**The densities of states near the Fermi level of crystals that contain tin**

For 9 crystals that contain tin, the densities of states near the Fermi level were calculated with r2SCAN+D3(BJ) using VASP, and the results are collected in the following table. The crystal structures had been relaxed beforehand with PBEsol. Derived from the formula alone, the mean atomic mass is not a calculated result.

| crystal | structure | mean atomic mass (u) | DOS within 0.2 eV of the Fermi level (states/eV per atom) |
|---|---|---|---|
| EuZnSn | Immm | 112.02 | 0.92 |
| ZnSn5BiAsP2 | Amm2 | 100.48 | 0.40 |
| In2CuSn | C2/m | 102.97 | 0.37 |
| AgAu2Sn | Cmcm | 155.13 | 0.27 |
| CuAg2Sn | I-4m2 | 99.50 | 0.25 |
| GeSn4C | Imm2 | 93.25 | 0.25 |
| CuAg2Sn | P2_1/m | 99.50 | 0.23 |
| Cu2AgSn | R3m | 88.42 | 0.21 |
| SnPbNCl | R3m | 93.84 | 0.16 |

In most cases, a crystal with a higher density of states near the Fermi level also has a higher mean atomic mass. An exception to the tendency is found in ZnSn5BiAsP2 and AgAu2Sn, where the density of states near the Fermi level is higher for ZnSn5BiAsP2 (0.40 states/eV per atom versus 0.27 states/eV per atom) while the mean atomic mass of ZnSn5BiAsP2 is lower (100.48 u versus 155.13 u). Among these crystals, the highest density of states near the Fermi level belongs to EuZnSn (0.92 states/eV per atom) and the lowest density of states near the Fermi level to SnPbNCl (0.16 states/eV per atom).